### Table of maximum shift of a host atom, defect formation energy and outward shift of the neighbours for point defects in crystals that contain cadmium

The maximum shift of a host atom, defect formation energy and outward shift of the neighbours in this table were calculated for 7 point defects in crystals that contain cadmium with MACE-MPA-0. The calculations were run in MACE 0.3.16.

| crystal | crystal structure | defect | max. shift of a host atom (Å) | defect formation energy (eV) | mean outward shift of neighbours (Å) |
|---|---|---|---|---|---|
| Cd5TeSe4 | R3m | Se vacancy (site 4 of 4), cell of 29 atoms | 0.97 | 2.629 | -0.30 |
| Cd2Sn2Sb3P | C2 | P vacancy, cell of 31 atoms | 0.60 | 0.821 | -0.45 |
| CdSb2O6 | P-31m | Sb vacancy, cell of 26 atoms | 0.41 | 12.367 | -0.09 |
| Cd5Te4S | R3m | Cd vacancy (site 4 of 5), cell of 29 atoms | 0.27 | 1.772 | -0.24 |
| Mg6ZnCdO8 | P4/mmm | Cd-on-Mg antisite (site 1 of 3), cell of 32 atoms | 0.13 | 3.698 | 0.12 |
| Be3CdSe3S | R3m | Se-on-S antisite, cell of 32 atoms | 0.10 | 0.366 | 0.10 |
| Mg3Cd3Se2S4 | Cm | Cd-on-Mg antisite (next to 5 S and 1 Se), cell of 36 atoms | 0.07 | 1.714 | 0.06 |

At 0.97 Å, the maximum shift of a host atom of the Se vacancy in Cd5TeSe4 is the largest listed here. The smallest value, 0.07 Å, is that of the Cd-on-Mg antisite in Mg3Cd3Se2S4. Taken as a whole, the table shows a tendency for the maximum shift of a host atom to be smaller in crystals whose outward shift of the neighbours is larger. Not every pair follows the pattern. For the Cd-on-Mg antisite in Mg6ZnCdO8 and the Cd-on-Mg antisite in Mg3Cd3Se2S4, the outward shifts of the neighbours are 0.12 Å and 0.06 Å, so the Cd-on-Mg antisite in Mg6ZnCdO8 has the larger outward shift of the neighbours, yet the maximum shifts of a host atom are 0.13 Å and 0.07 Å, and the maximum shift of a host atom of the Cd-on-Mg antisite in Mg6ZnCdO8 is the larger one.